Calculated maximum gap near the Fermi level and maximum atomic spin moment for point defects in crystals that contain magnesium

Here 12 point defects in crystals that contain magnesium appear with their maximum gap near the Fermi level and maximum atomic spin moment, each computed with HSE06 using VASP.

```
crystal     crystal structure                                    defect  max. gap near the Fermi level (eV)  max. spin moment of an atom (μB)
Mg3BN3               P6_3/mmc                Ge-doped, cell of 56 atoms                                 1.2                              0.25
MgPSe3                      –         Bi-doped, sheet, cell of 40 atoms                                 1.3                              0.37
Mg2AlAgTe4              I-42m                Sb-doped, cell of 40 atoms                                 1.5                              0.39
MgGeN2                 Pna2_1                Bi-doped, cell of 32 atoms                                 1.7                              0.22
MgSiN2                 Pna2_1                                  12.5% Se                                 2.1                              0.12
Mg2PN3                 Cmc2_1                Se-doped, cell of 36 atoms                                 2.9                              0.16
La2MgHfO6              P2_1/c                                   8.33% N                                 2.9                              0.54
MgSe              zinc blende  far pair of Mn dopants, cell of 54 atoms                                 3.3                              4.50
MgMoO4                   C2/m                Ta-doped, cell of 24 atoms                                 3.5                              0.40
MgF2                   rutile                                   12.5% O                                 4.1                              0.75
MgO                 rock salt                Ga-doped, cell of 32 atoms                                 4.1                              0.43
BaMgF4                 Cmc2_1                Cu-doped, cell of 24 atoms                                 4.9                              0.83
```

In most pairs of crystals, the one with the larger maximum atomic spin moment also has the larger maximum gap near the Fermi level. Sb-doped Mg2AlAgTe4 breaks the pattern relative to Se-doped Mg2PN3. Its maximum atomic spin moment is larger (0.39 μB against 0.16 μB), and still its maximum gap near the Fermi level is smaller (1.5 eV against 2.9 eV).

Crystals that contain nitrogen (4 of them) reach a mean maximum gap near the Fermi level of 2.0 eV, against 3.2 eV for the rest. Cu-doped BaMgF4 has the largest maximum gap near the Fermi level in the table, 4.9 eV, and Ge-doped Mg3BN3 the smallest, 1.2 eV.